Calculated mean nearest-neighbour distance, surface energy and minimum direct gap of films that contain cadmium

The table below lists mean nearest-neighbour distance, surface energy and minimum direct gap for 12 films that contain cadmium. All values were calculated with r2SCAN in GPAW.

```
crystal            crystal structure    film  mean nearest-neighbour distance (Å)  surface energy (J/m²)  minimum direct gap (eV)
Tl2CdGeTe4(100)                I-42m  12.5 Å                               2.8566                  0.179                      1.1
MgCdHgTe3(010)                  Imm2   4.6 Å                               2.7499                  0.231                      2.0
CdTe(11-20)                 wurtzite  13.8 Å                               2.7922                  0.240                      1.8
Cd2HgTeS2(11-20)                P3m1   8.6 Å                               2.5437                  0.245                      1.5
ZnCdTe2(11-20)                  P3m1   6.6 Å                               2.6439                  0.250                      2.4
Cd2PCl(11-20)                   P3m1   6.4 Å                               2.4908                  0.288                      1.5
Cd2TeSe(100)                  P4/nmm   4.2 Å                               2.6802                  0.309                      1.0
ZnCd2TeSe2(11-20)               P3m1   6.6 Å                               2.5356                  0.371                      1.9
CdPbSeS(11-20)                  P3m1   6.1 Å                               2.6036                  0.376                      1.6
Cd3Se2S(100)                   I-4m2   8.6 Å                               2.5496                  0.384                      1.8
Cd2SeS(100)                   Pmn2_1   8.4 Å                               2.5196                  0.398                      1.9
CdGeP2(110)                    I-42d   6.1 Å                               2.3442                  0.750                      0.8
```

Among these crystals, Tl2CdGeTe4(100) has the largest mean nearest-neighbour distance (2.8566 Å) and CdGeP2(110) the smallest (2.3442 Å). As a general tendency, the mean nearest-neighbour distance is smaller in crystals whose surface energy is higher. Cd3Se2S(100) and Cd2PCl(11-20) go against this trend: Cd3Se2S(100) has the higher surface energy of the two (0.384 J/m² against 0.288 J/m²), yet its mean nearest-neighbour distance is larger (2.5496 Å against 2.4908 Å).